Calculated with PBEsol in the unnamed code, the density, band gap and maximum atomic spin moment of 13 crystals of space group Fm-3m that contain fluorine are collected in the table below.

| crystal | density (g/cm³) | band gap (eV) | max. spin moment of an atom (μB) |
|---|---|---|---|
| ZrMnF6 | 3.1 | 2.38 | 4.167 |
| TiCoF6 | 3.2 | 0.00 | 2.580 |
| ZrCoF6 | 3.4 | 0.00 | 2.562 |
| BaMnF6 | 3.1 | 2.52 | 2.484 |
| MnZnF6 | 3.5 | 1.51 | 2.477 |
| SrMnF6 | 2.9 | 2.47 | 2.474 |
| CaMnF6 | 2.6 | 2.39 | 2.466 |
| MgMnF6 | 3.0 | 1.99 | 2.448 |
| HfVF6 | 4.3 | 1.46 | 2.314 |
| ZrNiF6 | 3.5 | 1.45 | 1.675 |
| Cs3CeF6 | 4.2 | 0.00 | 0.886 |
| Rb3CeF6 | 3.6 | 0.00 | 0.853 |
| ZrCuF6 | 3.5 | 0.00 | 0.771 |

Down one group of the periodic table, the series MgMnF6 1.99 eV, CaMnF6 2.39 eV, SrMnF6 2.47 eV, BaMnF6 2.52 eV shows a band gap that increases at each step. The band gap and the density tend to move in opposite directions: crystals with a larger band gap mostly show a lower density. An exception is HfVF6 against TiCoF6: HfVF6 has the larger band gap of the two (1.46 eV against 0.00 eV), yet its density of 4.3 g/cm³ is higher than that of TiCoF6 (3.2 g/cm³). On average, the band gap is 2.21 eV for the 6 crystals that contain manganese and 0.42 eV for the rest.